## Crystals that contain manganese, calculated density of states near the Fermi level, degree of spin polarisation near the Fermi level and maximum atomic spin moment

Calculated values (LDA (VWN), FLEUR) of the density of states near the Fermi level, degree of spin polarisation near the Fermi level and maximum atomic spin moment are listed for 11 crystals that contain manganese. All structures were first relaxed with PBEsol. The mean atomic mass is not a calculated result. It follows from the formula.

```
crystal             DOS within 0.2 eV of the Fermi level (states/eV per atom)  degree of spin polarisation (%)  max. spin moment of an atom (μB)  mean atomic mass (u)
Mn3Fe3Sn2 (P4mm)                                                        0.769                             20.9                             2.163                    71
SrMn2As2 (P-3m1)                                                        0.780                              1.1                             2.172                    69
MnAs (NiAs type)                                                        0.835                             20.1                             2.299                    65
MnCoO3 (R-3)                                                            1.119                             34.0                             2.429                    32
Mn6AlSnC2 (P4/mmm)                                                      0.774                             39.5                             1.089                    50
Mn3Ge (Pm-3n)                                                           1.568                             34.0                             0.500                    59
Mn3Ni3Sn2 (P4mm)                                                        0.775                              2.5                             2.643                    72
Mn3Fe5 (Cmm2)                                                           1.383                             38.0                             2.134                    56
MnFe3Ni4 (P2/m)                                                         1.036                             21.6                             2.426                    57
MnFe7 (Cmmm)                                                            1.088                             42.0                             2.130                    56
MnCoNi2 (F-43m)                                                         1.865                             23.3                             2.602                    58
```

The degree of spin polarisation near the Fermi level is highest for MnFe7 (42.0 %) and lowest for SrMn2As2 (1.1 %). Degree of spin polarisation near the Fermi level and mean atomic mass mostly run opposite: a higher degree of spin polarisation near the Fermi level usually means a lower mean atomic mass. Counterexample: MnFe7 and MnCoO3. Degree of spin polarisation near the Fermi level: 42.0 % and 34.0 %. Mean atomic mass: 56 u and 32 u. So MnFe7 has the higher degree of spin polarisation near the Fermi level and yet the higher mean atomic mass. Of the crystals, 3 contain nickel. Their mean degree of spin polarisation near the Fermi level is 15.8 %, against 28.7 % for the others.